Calculated elastic constant C33, density, maximum zone-centre phonon frequency without LO shift and transverse speed of sound of crystals of four elements

The following table gives 13 crystals of four elements together with their elastic constant C33, density, maximum zone-centre phonon frequency without LO shift and transverse speed of sound, as obtained from PBE calculations run in GPAW.

<table>
<tr><th>crystal</th><th>structure</th><th>C33 (GPa)</th><th>density (g/cm³)</th><th>max. phonon at Γ, no LO shift (cm⁻¹)</th><th>transverse speed of sound (km/s)</th></tr>
<tr><td>HfSi2SnO8</td><td>I-4m2</td><td>436.63</td><td>6.0</td><td>977.21</td><td>3.95</td></tr>
<tr><td>K2Si2Pb2O7</td><td>P-3</td><td>57.11</td><td>4.9</td><td>958.45</td><td>2.09</td></tr>
<tr><td>Na2TaNbO6</td><td>P4/mmm</td><td>422.39</td><td>5.5</td><td>892.81</td><td>4.43</td></tr>
<tr><td>CaMoGeO6</td><td>P312</td><td>113.19</td><td>4.4</td><td>731.75</td><td>3.15</td></tr>
<tr><td>MoGePbO6</td><td>P312</td><td>99.98</td><td>6.3</td><td>721.48</td><td>2.39</td></tr>
<tr><td>Al2InAs2N</td><td>I-4m2</td><td>91.05</td><td>4.7</td><td>428.79</td><td>2.78</td></tr>
<tr><td>TiTl2As2S6</td><td>P-3</td><td>28.31</td><td>4.7</td><td>352.24</td><td>1.72</td></tr>
<tr><td>TaNbAl2Fe4</td><td>R-3m</td><td>397.82</td><td>8.8</td><td>338.42</td><td>3.90</td></tr>
<tr><td>CuPbPF</td><td>P4/mmm</td><td>272.53</td><td>6.8</td><td>327.74</td><td>1.99</td></tr>
<tr><td>AlIn2SbAs2</td><td>I-4m2</td><td>70.56</td><td>5.0</td><td>318.68</td><td>2.27</td></tr>
<tr><td>ZnCd2SeS2</td><td>P3m1</td><td>100.43</td><td>4.8</td><td>303.51</td><td>1.99</td></tr>
<tr><td>CaGa2GeTe</td><td>P6_3mc</td><td>67.09</td><td>4.6</td><td>236.48</td><td>2.31</td></tr>
<tr><td>Ge2SnTeSe2</td><td>P3m1</td><td>34.87</td><td>5.7</td><td>179.48</td><td>1.94</td></tr>
</table>

A higher transverse speed of sound and a higher elastic constant C33 tend to go together in these crystals, even if not every crystal fits the pattern. Look at Al2InAs2N and CuPbPF to see that the rule is not strict: Al2InAs2N has a higher transverse speed of sound (2.78 km/s against 1.99 km/s), but a lower elastic constant C33 (91.05 GPa against 272.53 GPa).